**Single layers: calculated electron affinity, mean nearest-neighbour distance, effective electron mass and band gap**

The electron affinity, mean nearest-neighbour distance, effective electron mass and band gap given below for 9 single layers were obtained from PBEsol calculations performed with the unnamed code.

| crystal | electron affinity (eV) | mean nearest-neighbour distance (Å) | electron mass (mₑ) | band gap (eV) |
|---|---|---|---|---|
| PbSb2Te4 | 4.357 | 3.062 | 0.1 | 0.746 |
| Pb3Bi5SbTe12 | 4.394 | 3.092 | 0.1 | 0.940 |
| Bi2Se3 | 4.507 | 2.771 | 0.1 | 1.113 |
| Bi4Sb2Te3S6 | 4.893 | 2.779 | 0.1 | 0.663 |
| PtSnSe2S2 | 4.712 | 2.462 | 0.5 | 0.722 |
| CrOF | 5.161 | 1.946 | 0.6 | 0.916 |
| CrBrO | 4.642 | 2.126 | 0.9 | 0.480 |
| CrClO | 4.883 | 2.079 | 1.0 | 0.639 |
| NaNbCl6 | 5.319 | 2.406 | 1.8 | 2.338 |

Across the table, the electron affinity is largest for NaNbCl6 (5.319 eV) and smallest for PbSb2Te4 (4.357 eV). On the whole, the effective electron mass tends to be larger where the electron affinity is larger. Bi4Sb2Te3S6 and CrBrO provide a counterexample. The electron affinity of Bi4Sb2Te3S6 is larger (4.893 eV against 4.642 eV), but the effective electron mass of Bi4Sb2Te3S6 is smaller (0.1 mₑ against 0.9 mₑ). With an electron affinity of 4.893 eV for Bi4Sb2Te3S6 and 4.883 eV for CrClO, the two crystals are almost equal in this respect, but the effective electron mass is 0.1 mₑ for Bi4Sb2Te3S6 and 1.0 mₑ for CrClO.